**Table of effective hole mass and band gap for crystals of four elements**

The table below lists the effective hole mass and band gap of 9 crystals of four elements, which we calculate with mBJ in VASP. The crystal structures used here are relaxed beforehand with PBEsol. Unlike the other values, the mean atomic mass follows directly from the formula.

| crystal | structure | hole mass (mₑ) | mean atomic mass (u) | band gap (eV) |
|---|---|---|---|---|
| ScTaSi2O8 | I-4m2 | 2.82 | 34.2 | 5.11 |
| SrCaAu4O8 | I-4 | 1.44 | 74.5 | 2.56 |
| Y2HfTiO7 | Imma | 1.31 | 46.9 | 4.04 |
| MgZn2CdO4 | P3m1 | 1.29 | 41.4 | 1.84 |
| KYSO | P2/m | 0.78 | 44.0 | 3.52 |
| Cs2HgSnTe4 | I-42m | 0.66 | 136.9 | 1.08 |
| ScAlIn2N4 | P2/m | 0.53 | 44.7 | 2.03 |
| ZnBeTeSe | P3m1 | 0.43 | 70.2 | 2.56 |
| Si5Ge5SnC | Cm | 0.19 | 52.9 | 0.68 |

As a rule, where the band gap is larger, the effective hole mass is larger too. Compare ZnBeTeSe with MgZn2CdO4: ZnBeTeSe has the larger band gap, 2.56 eV against 1.84 eV, while its effective hole mass of 0.43 mₑ is smaller than the 1.29 mₑ of MgZn2CdO4.

A mean effective hole mass of 1.53 mₑ holds for the 5 crystals that contain oxygen, against 0.45 mₑ for the remaining ones. At the top of the range for effective hole mass stands ScTaSi2O8 with 2.82 mₑ. At the bottom stands Si5Ge5SnC with 0.19 mₑ.